**Crystals that contain oxygen: band gap and density**

Here are 6 crystals that contain oxygen with their band gap and density. These values come from MS-PBEl calculations run in VASP.

| crystal | structure | band gap (eV) | density (g/cm³) |
|---|---|---|---|
| CeO2 | fluorite | 2.1 | 7.079 |
| AlGa2Ag3O6 | C2/m | 1.0 | 6.809 |
| Ba2ZrTiO6 | P4mm | 2.1 | 6.004 |
| CsYO2 | P6_3/mmc | 1.5 | 4.979 |
| ZrTiO4 | I-4m2 | 2.6 | 4.285 |
| Al2O3 | R-3c | 6.6 | 3.909 |

There is a general tendency for the density to be lower when the band gap is larger, but it is a tendency, not a strict rule. CeO2 and CsYO2 go against the trend. The band gap is larger for CeO2 (2.1 eV versus 1.5 eV), but the density of CeO2 (7.079 g/cm³) is higher than that of CsYO2 (4.979 g/cm³). The density ranges from 3.909 g/cm³ for Al2O3 up to 7.079 g/cm³ for CeO2.